Here we report the c-axis phonon-limited resistivity at 300 K, electron mean free path at 300 K and minimum optical phonon frequency for 13 crystals of space group I4/mmm, all calculated with PBEsol using the unnamed code.

| crystal | c-axis phonon-limited resistivity at 300 K (μΩ cm) | electron mean free path at 300 K (nm) | min. optical phonon at Γ (cm⁻¹) |
|---|---|---|---|
| Ta3Cu2 | 40 | 6 | 98.48 |
| Ti2Cd | 37 | 7 | 107.90 |
| BaMg4 | 31 | 6 | 82.95 |
| Ta2NbC3 | 30 | 6 | 136.98 |
| Ti4CN3 | 28 | 6 | 202.23 |
| HfTa3C4 | 21 | 5 | 117.64 |
| Ta3Nb2 | 17 | 3 | 63.35 |
| Zr3C2N | 15 | 10 | 185.73 |
| NiCu2Pt | 8 | 13 | 144.88 |
| CuPd2 | 7 | 17 | 129.32 |
| NbW2 | 4 | 29 | 158.06 |
| TaNb2W5 | 4 | 23 | 141.97 |
| Au3Pd | 2 | 50 | 95.91 |

Ta3Nb2 shows the shortest electron mean free path at 300 K (3 nm), while Au3Pd shows the longest (50 nm). Crystals with a longer electron mean free path at 300 K mostly have a lower c-axis phonon-limited resistivity at 300 K. The tendency does not hold for Ti2Cd and Ta3Nb2. Although Ti2Cd has a longer electron mean free path at 300 K (7 nm, against 3 nm for Ta3Nb2), its c-axis phonon-limited resistivity at 300 K of 37 μΩ cm is higher than the 17 μΩ cm of Ta3Nb2.